We calculated the maximum zone-centre phonon frequency without LO shift, Poisson's ratio and heat capacity at 300 K of 10 crystals that contain indium with PET-OMAD-S, using UPET, and collected the results in the table below.

```
crystal      structure  max. phonon at Γ, no LO shift (cm⁻¹)  Poisson's ratio  isobaric heat capacity at 300 K (J/(K·mol of atoms))
Ti3InN4          Pm-3m                                642.97           0.2681                                                 19.45
InBAs2           P-4m2                                566.04           0.3045                                                 21.85
Al2InAs2N        I-4m2                                438.28           0.3248                                                 21.86
Al2InAs3          Imm2                                344.99           0.2877                                                 22.79
In2CdS4            I-4                                317.98           0.2621                                                 23.01
In2AsP             R3m                                304.16           0.2960                                                 23.31
Ga3InSb4         P-43m                                206.61           0.2777                                                 24.03
GaIn2Sb3          P3m1                                201.12           0.2852                                                 24.31
InSb       zinc blende                                175.30           0.2924                                                 24.17
InAs         NiAs type                                144.22           0.3875                                                 25.30
```

Among these crystals, the maximum zone-centre phonon frequency without LO shift was highest for Ti3InN4, with 642.97 cm⁻¹, and lowest for InAs, with 144.22 cm⁻¹. The maximum zone-centre phonon frequency without LO shift tended to fall as the heat capacity at 300 K rose. The tendency did not hold for GaIn2Sb3 compared with InSb: with a higher heat capacity at 300 K (24.31 J/(K·mol of atoms) against 24.17 J/(K·mol of atoms)), GaIn2Sb3 had a higher maximum zone-centre phonon frequency without LO shift, 201.12 cm⁻¹ against 175.30 cm⁻¹.